The table lists the change in volume per atom and substitution energy of 16 point defects in crystals that contain carbon, calculated with r2SCAN in the unnamed plane-wave code.

| crystal | crystal structure | defect | change in volume (%) | substitution energy (eV) |
|---|---|---|---|---|
| TaVC2 | R-3m | Pb-doped, cell of 28 atoms | 3.23 | 8.51 |
| Ta2Nb3C5 | R-3m | Bi-doped, cell of 40 atoms | 2.34 | 7.72 |
| Y2CS | R-3m | P-doped, cell of 28 atoms | 2.27 | -2.26 |
| Si7SnC8 | F-43m | Al-doped, cell of 32 atoms | 0.87 | 1.40 |
| Y2CO | R-3m | F-doped, cell of 28 atoms | 0.54 | 0.38 |
| Hf8C5 | R-3m | Zr-doped, cell of 26 atoms | 0.32 | 0.04 |
| TaC | rock salt | Sc-doped, cell of 54 atoms | 0.24 | -1.29 |
| SiC | P6_3mc | Fe-doped, cell of 32 atoms | 0.19 | 3.81 |
| Si5GeSnC | Cm | Al-doped, cell of 32 atoms | -0.04 | 0.11 |
| Ta2VC3 | Immm | Mo-doped, cell of 30 atoms | -0.29 | 1.42 |
| TaNbC2 | Cm | Mo-doped, cell of 24 atoms | -0.62 | 1.56 |
| Hf4TiC5 | R-3m | Nb-doped, cell of 30 atoms | -0.78 | 0.56 |
| YC2 | I4/mmm | N-doped, cell of 24 atoms | -0.83 | -0.97 |
| Zr3Ta2C5 | R-3m | Ti-doped, cell of 30 atoms | -1.37 | 0.36 |
| LaBC | I4mm | Ca-doped, cell of 24 atoms | -1.43 | 1.63 |
| CaC2 | C2/m | N-doped, cell of 24 atoms | -1.51 | -1.22 |

The change in volume per atom gives no useful indication of the substitution energy here. At 3.23 %, the change in volume per atom of Pb-doped TaVC2 is the largest in the set. N-doped CaC2 has the smallest, -1.51 %. Defect energies refer to neutral defects, with atoms exchanged with the pure elements.